For 6 point defects in crystals that contain ruthenium, the change in volume per atom and distance to the site's neighbours were calculated in UPET with PET-OMat-S. The results are tabulated here.

| crystal | crystal structure | defect | change in volume (%) | mean distance to neighbours (Å) |
|---|---|---|---|---|
| RuO2 | I4_1/amd | 25% Sb | 4.60 | 2.058 |
| Ru2B3 | P6_3/mmc | 2.38% Ga | 1.59 | 2.072 |
| Co3IrRu | Cm | 25% Cu | 0.16 | 2.588 |
| IrRu3 | P-3m1 | 12.5% Fe | -0.62 | 2.707 |
| PtRu | P4/mmm | Mo-doped, −1.6% biaxial strain in the (001) plane, cell of 32 atoms | 0.42 | 2.722 |
| Ba2ZrRuO6 | P4/mmm | Sr-doped, cell of 40 atoms | -0.63 | 2.894 |

A larger distance to the site's neighbours mostly goes with a smaller change in volume per atom in this table. One case against the trend: for Mo-doped PtRu the distance to the site's neighbours is 2.722 Å and the change in volume per atom is 0.42 %, for Co3IrRu with 25% Cu the distance to the site's neighbours is 2.588 Å and the change in volume per atom is 0.16 %. The larger distance to the site's neighbours here comes with the larger change in volume per atom. RuO2 with 25% Sb (2.058 Å) and Ru2B3 with 2.38% Ga (2.072 Å) match in distance to the site's neighbours. Their change in volume per atom differs: 4.60 % for RuO2 with 25% Sb, 1.59 % for Ru2B3 with 2.38% Ga. Range of the change in volume per atom: from -0.63 % for Sr-doped Ba2ZrRuO6 to 4.60 % for RuO2 with 25% Sb.